Here we look at 6 crystals of the WC type. Their lattice parameter c, Fermi velocity and volume per atom were calculated in GPAW with r2SCAN+D3(BJ), and the table below shows the results.

```json
[
  {"crystal": "BN", "c (Å)": 2.22, "mean Fermi velocity (×10⁵ m/s)": 9.2, "volume per atom (Å³)": 5.82},
  {"crystal": "SiC", "c (Å)": 2.55, "mean Fermi velocity (×10⁵ m/s)": 11.4, "volume per atom (Å³)": 8.92},
  {"crystal": "GeC", "c (Å)": 2.74, "mean Fermi velocity (×10⁵ m/s)": 10.6, "volume per atom (Å³)": 10.92},
  {"crystal": "AlP", "c (Å)": 3.01, "mean Fermi velocity (×10⁵ m/s)": 12.4, "volume per atom (Å³)": 16.38},
  {"crystal": "AlAg", "c (Å)": 4.37, "mean Fermi velocity (×10⁵ m/s)": 10.0, "volume per atom (Å³)": 16.12},
  {"crystal": "ZnCd", "c (Å)": 4.72, "mean Fermi velocity (×10⁵ m/s)": 12.7, "volume per atom (Å³)": 17.50}
]
```

- On the whole, the volume per atom rises along with the lattice parameter c: where the lattice parameter c is larger, the volume per atom is usually larger too.
- Contrary to this tendency, AlAg has a larger lattice parameter c than AlP (4.37 Å against 3.01 Å), while its volume per atom is smaller (16.12 Å³ against 16.38 Å³).
- Of all the crystals here, ZnCd has the largest volume per atom (17.50 Å³), while BN has the smallest (5.82 Å³).